Computed elastic constant C13, bulk modulus and volume per atom of selected crystals of four elements

We computed the elastic constant C13, bulk modulus and volume per atom of 12 crystals of four elements with SevenNet-0 in SevenNet. The values are listed below.

| crystal | structure | C13 (GPa) | bulk modulus (GPa) | volume per atom (Å³) |
|---|---|---|---|---|
| CaInAsO | P6_3mc | 24.3 | 42.84 | 22.178 |
| Cs2LuTa2O8 | P4/mmm | 27.9 | 56.21 | 17.705 |
| ZnIn6GeN8 | P3m1 | 76.1 | 119.46 | 15.027 |
| SrMoSnO6 | P312 | 51.0 | 78.99 | 15.022 |
| Ti4CrFe2Ir | R3m | 187.3 | 208.64 | 13.707 |
| LiMg2Cd3O8 | R3m | 59.9 | 80.27 | 13.157 |
| Co3W3Si2Ge | P-62m | 204.7 | 234.28 | 13.051 |
| Li2Zn2PN | R3m | 51.0 | 70.22 | 13.040 |
| Al3CoNiRh | P3m1 | 121.2 | 167.75 | 12.488 |
| Li2Ta2PbO7 | I4/mmm | 67.3 | 108.91 | 12.324 |
| TiNbCr2C2 | P4mm | 194.1 | 266.84 | 11.012 |
| Mg4ZnCdO6 | P-3m1 | 92.7 | 151.32 | 10.384 |

The elastic constant C13 ranges from 24.3 GPa for CaInAsO to 204.7 GPa for Co3W3Si2Ge. In most cases, a higher bulk modulus goes together with a higher elastic constant C13. TiNbCr2C2 is an exception to this trend: its bulk modulus is higher than that of Co3W3Si2Ge (266.84 GPa against 234.28 GPa), yet its elastic constant C13 is lower (194.1 GPa against 204.7 GPa). The 6 crystals that contain oxygen have a mean elastic constant C13 of 53.9 GPa, compared with 139.1 GPa for the remaining crystals.